On the band gaps of crystals that contain indium

Using GPAW with r2SCAN+D3(BJ), we computed band gaps for 10 crystals that contain indium. The values follow. Relaxation of the structures was done earlier with r2SCAN. The mean atomic mass is not a calculated result but follows from the formula.

| crystal | structure | band gap (eV) | mean atomic mass (u) |
|---|---|---|---|
| Al2Ga3InN6 | R3 | 2.5 | 38.50 |
| AlGaInP3 | Cm | 1.8 | 50.74 |
| Ga5InP6 | P3m1 | 1.5 | 54.11 |
| AlInAsP | Cm | 1.6 | 61.92 |
| Ga5InAs6 | P3m1 | 0.5 | 76.08 |
| In3AsP2 | P-3m1 | 0.0 | 80.22 |
| AlIn5As4P2 | Pmm2 | 0.7 | 80.23 |
| AlIn3SbAs2P | Amm2 | 0.4 | 84.25 |
| In2SeS | P4/mmm | 0.0 | 85.17 |
| InCu2BTe4 | I-4 | 1.0 | 95.39 |

Broadly, a crystal with a higher mean atomic mass has a smaller band gap. This does not hold for InCu2BTe4 and In3AsP2. Although InCu2BTe4 has the higher mean atomic mass (95.39 u against 80.22 u), its band gap of 1.0 eV is larger than the 0.0 eV of In3AsP2. The 4 crystals that contain gallium have a mean band gap of 1.6 eV, the others one of 0.6 eV.